# Calculated band gap, maximum atomic spin moment and density of crystals that contain selenium

Below are 6 crystals that contain selenium. For each, band gap, maximum atomic spin moment and density were calculated with PBEsol, using Quantum ESPRESSO 7.5.

```
crystal            band gap (eV)  max. spin moment of an atom (μB)  density (g/cm³)
MnCdSe2 (C2/m)             0.178                             4.136             6.51
Cr2InCuSe6 (R3)            0.000                             2.423             6.32
MnSe (rock salt)           0.346                             4.074             5.98
Mn4TeSeS2 (P-6m2)          0.000                             3.516             5.96
CrSe (wurtzite)            0.000                             3.402             4.69
Mn2SeSO8 (Amm2)            0.625                             4.035             3.85
```

For MnSe and Mn2SeSO8, the maximum atomic spin moment is close: 4.074 μB and 4.035 μB. The band gap, however, is 0.346 eV for MnSe and 0.625 eV for Mn2SeSO8. Sorted by maximum atomic spin moment, the crystals show a mostly rising band gap. A crystal with a larger maximum atomic spin moment usually has a larger band gap. Compare MnCdSe2 and Mn2SeSO8. For MnCdSe2, the maximum atomic spin moment is 4.136 μB, for Mn2SeSO8 it is 4.035 μB. So the maximum atomic spin moment of MnCdSe2 is larger. But the band gap of MnCdSe2, 0.178 eV, is smaller than that of Mn2SeSO8, 0.625 eV. Whether all these crystals can be made is not shown by this kind of calculation. Some are known only on paper.